Maximum atomic spin moment, density of states near the Fermi level and degree of spin polarisation near the Fermi level across crystals that contain niobium

The maximum atomic spin moment, density of states near the Fermi level and degree of spin polarisation near the Fermi level in this table come from r2SCAN calculations in VASP and cover 9 crystals that contain niobium. I used structures that had already been relaxed with PBEsol.

```
crystal,structure,max. spin moment of an atom (μB),DOS within 0.2 eV of the Fermi level (states/eV per atom),degree of spin polarisation (%)
TaNbMn4,F-43m,1.64,0.76,30
NbCrTe4,Cmmm,3.02,0.43,42
NbMnSi2,Pmn2_1,2.09,0.42,6
Nb2Co7,C2/m,1.57,1.17,50
NbCrN2,P-6m2,1.66,0.57,24
NbVS4,P2/m,1.47,0.39,59
NbFe,Cmmm,2.34,0.67,16
Nb3Co3Si2Ge,P-6,0.65,0.60,18
NbCo4W,F-43m,1.55,1.03,16
```

I looked for a link between degree of spin polarisation near the Fermi level and maximum atomic spin moment here and did not find a clear one. The highest degree of spin polarisation near the Fermi level in the table belongs to NbVS4 (59 %), the lowest to NbMnSi2 (6 %).